Computed band gap and volume per atom for crystals of space group C2/m

Below are 9 crystals of space group C2/m with their band gap and volume per atom. All values were calculated with PBE+D3(BJ) in the unnamed plane-wave code.

```json
[
  {"crystal": "ZrHfSi2O8", "band gap (eV)": 2.7, "volume per atom (Å³)": 12.55},
  {"crystal": "Ti3Br2Cl4F6", "band gap (eV)": 0.9, "volume per atom (Å³)": 23.61},
  {"crystal": "W2SeS3", "band gap (eV)": 0.8, "volume per atom (Å³)": 18.08},
  {"crystal": "Sb2S3", "band gap (eV)": 0.8, "volume per atom (Å³)": 23.91},
  {"crystal": "Bi2IBr", "band gap (eV)": 0.5, "volume per atom (Å³)": 37.39},
  {"crystal": "ZrHf2Se6", "band gap (eV)": 0.2, "volume per atom (Å³)": 24.31},
  {"crystal": "Sb2Se3", "band gap (eV)": 0.2, "volume per atom (Å³)": 26.20},
  {"crystal": "Sb4Te3Se3", "band gap (eV)": 0.0, "volume per atom (Å³)": 29.29},
  {"crystal": "Sb2Te3", "band gap (eV)": 0.0, "volume per atom (Å³)": 30.92}
]
```

Broadly, the larger the band gap, the smaller the volume per atom, though the rule is not strict. Bi2IBr has a larger band gap than Sb4Te3Se3 (0.5 eV against 0.0 eV), but its volume per atom, 37.39 Å³, is larger than that of Sb4Te3Se3, 29.29 Å³. In Sb2S3 23.91 Å³, Sb2Se3 26.20 Å³, Sb2Te3 30.92 Å³, where only one element moves down its group, the volume per atom goes up steadily. The volume per atom ranges from 12.55 Å³ for ZrHfSi2O8 up to 37.39 Å³ for Bi2IBr. The band gaps from PBE+D3(BJ) are typically on the low side compared with measurements.